Exercise: band gap and effective electron mass across crystals of three elements

Using PySCF with PBEsol, band gap and effective electron mass were computed for 8 crystals of three elements, and these values make up the table below. These values were computed on structures relaxed beforehand with r2SCAN. Keep in mind that the mean atomic mass follows from the formula alone.

```
crystal         structure  mean atomic mass (u)  band gap (eV)  electron mass (mₑ)
Rb2AgI3             P-3m1                 109.9          2.224               0.290
K2CuSb               Cmcm                  65.9          1.046               0.408
K2AgI3              P-3m1                  94.5          2.308               0.284
B3P2N                P3m1                  18.1          0.790               0.388
TaIrSn       half-Heusler                 164.0          0.934               0.269
CsZnSb              P-6m2                 106.7          0.348               0.044
CsGeI3   cubic perovskite                 117.2          0.403               0.078
CsGeBr3  cubic perovskite                  89.1          0.440               0.094
```

The band gap ranges from 0.348 eV for CsZnSb up to 2.308 eV for K2AgI3. As a rule, though not without exceptions, a larger band gap goes together with a larger effective electron mass in this table. Compare K2AgI3 with K2CuSb. With 2.308 eV against 1.046 eV, K2AgI3 has the larger band gap, and still its effective electron mass is smaller: 0.284 mₑ against 0.408 mₑ. Usually the band gaps obtained with PBEsol fall below the measured ones.